The table lists 6 crystals of space group C2/m that contain hydrogen with their lattice parameter a and density, calculated with LDA in GPAW.

| crystal | a (Å) | density (g/cm³) |
|---|---|---|
| HfPbH6 | 6.91 | 9.892 |
| BaHfH6 | 6.81 | 7.388 |
| SrHfH6 | 6.65 | 6.892 |
| CaHfH6 | 6.42 | 6.288 |
| Li2HF | 4.86 | 1.810 |
| Li6H5F | 4.84 | 1.176 |

Ranking the crystals by density gives the same ranking as by lattice parameter a, with no exception. Along CaHfH6 6.42 Å, SrHfH6 6.65 Å, BaHfH6 6.81 Å, where one element is replaced by the next in its group, the lattice parameter a grows step by step. Of all entries, HfPbH6 has the largest lattice parameter a (6.91 Å) and Li6H5F has the smallest (4.84 Å).